The values in the table were not taken from experiment but calculated with PBEsol+D3 in SIESTA: they gave the lattice parameter a, minimum direct gap and density of 9 crystals of space group I-4m2. The column for mean atomic mass did not come from the calculations. It was worked out from the formula.

```json
[
  {"crystal": "Al3SbAs2", "a (Å)": 4.1384, "minimum direct gap (eV)": 1.201, "mean atomic mass (u)": 58.76, "density (g/cm³)": 3.911},
  {"crystal": "Cd2HgS3", "a (Å)": 4.1014, "minimum direct gap (eV)": 0.661, "mean atomic mass (u)": 86.93, "density (g/cm³)": 6.019},
  {"crystal": "MgCd2S3", "a (Å)": 4.0584, "minimum direct gap (eV)": 1.879, "mean atomic mass (u)": 57.55, "density (g/cm³)": 4.087},
  {"crystal": "Al2InAsP2", "a (Å)": 4.0101, "minimum direct gap (eV)": 1.706, "mean atomic mass (u)": 50.94, "density (g/cm³)": 3.707},
  {"crystal": "Ga3In2P5", "a (Å)": 3.9633, "minimum direct gap (eV)": 1.187, "mean atomic mass (u)": 59.37, "density (g/cm³)": 4.448},
  {"crystal": "Ga3AsP2", "a (Å)": 3.9035, "minimum direct gap (eV)": 1.387, "mean atomic mass (u)": 57.67, "density (g/cm³)": 4.564},
  {"crystal": "Ga3P2N", "a (Å)": 3.6481, "minimum direct gap (eV)": 0.247, "mean atomic mass (u)": 47.52, "density (g/cm³)": 4.671},
  {"crystal": "Ga3In2N5", "a (Å)": 3.3044, "minimum direct gap (eV)": 0.588, "mean atomic mass (u)": 50.88, "density (g/cm³)": 6.530},
  {"crystal": "Si4SnC5", "a (Å)": 3.1786, "minimum direct gap (eV)": 1.097, "mean atomic mass (u)": 29.11, "density (g/cm³)": 4.238}
]
```

Reading down the column, we found the largest minimum direct gap for MgCd2S3 (1.879 eV) and the smallest minimum direct gap for Ga3P2N (0.247 eV). Crystals with a higher density mostly had a smaller minimum direct gap, though the tendency was not strict.

Comparing Ga3AsP2 with Si4SnC5 gave a counterexample. The density of Ga3AsP2, 4.564 g/cm³, was higher than that of Si4SnC5, 4.238 g/cm³, whereas its minimum direct gap, 1.387 eV, was larger than the 1.097 eV found for Si4SnC5. We split the table into the 3 crystals that contain arsenic and the others. The mean minimum direct gap was 1.431 eV for the first group and 0.943 eV for the second.